Computed minimum optical phonon frequency and effective hole mass of crystals that contain sulfur

The values in this table are minimum optical phonon frequency and effective hole mass for 16 crystals that contain sulfur, calculated in VASP at the PBE level.

```
crystal,structure,min. optical phonon at Γ (cm⁻¹),hole mass (mₑ)
Y4CdAs4S,R3m,19,1.77
Y2TeS2,I4_1md,-41,1.67
NaLiNb2S6,R3,63,1.25
BaNa2S2,P-3m1,96,0.99
AgBS2,I-42d,42,0.83
CdSnSeS,Pmm2,33,0.71
KLuS2,R-3m,94,0.51
MgZn2CdS4,Pm,57,0.50
ScCuS2,P3m1,95,0.49
Al2CS,R3m,148,0.48
LiCuS,P6_3/mmc,38,0.29
MgHgS2,R3m,46,0.29
ZnCdSeS,R3m,48,0.25
MgPb2SeS2,Immm,37,0.25
MgPb2Se2S,P-3m1,45,0.19
Cd3HgSe2S2,Cm,26,0.17
```

Of all the entries, Al2CS comes out with the highest minimum optical phonon frequency (148 cm⁻¹) and Y2TeS2 with the lowest (-41 cm⁻¹). In this table there is no clear relation between the effective hole mass and the minimum optical phonon frequency. Keep in mind that the phonon table reports imaginary frequencies as negative values. A structure that has one is not stable in this form. Keep in mind that these results say nothing about whether each crystal can be made. Some of them exist only on paper.